Electronic permittivity and minimum direct gap of crystals of two elements from calculation

We calculated the electronic permittivity and minimum direct gap of 8 crystals of two elements with r2SCAN+D3(BJ) in the unnamed plane-wave code, and the table collects the results.

| crystal | structure | electronic relative permittivity | minimum direct gap (eV) |
|---|---|---|---|
| AlSb | wurtzite | 9.97 | 1.4 |
| GeSe2 | I-42d | 6.88 | 2.2 |
| GaN | wurtzite | 5.39 | 2.4 |
| BAs | zinc blende | 9.28 | 3.5 |
| GeN2 | Pa-3 | 6.62 | 3.5 |
| GeO2 | P6_222 | 2.60 | 4.1 |
| ZrO2 | I4_1/amd | 4.12 | 4.7 |
| BeO | P4_2/mnm | 2.88 | 8.2 |

The electronic permittivity and the minimum direct gap tend to move in opposite directions: a higher electronic permittivity usually means a smaller minimum direct gap. For BAs and GaN, the electronic permittivity is 9.28 and 5.39, and the minimum direct gap is 3.5 eV and 2.4 eV. Here the crystal with the higher electronic permittivity has the larger minimum direct gap, against the tendency. The highest electronic permittivity belongs to AlSb, at 9.97. The lowest belongs to GeO2, at 2.60.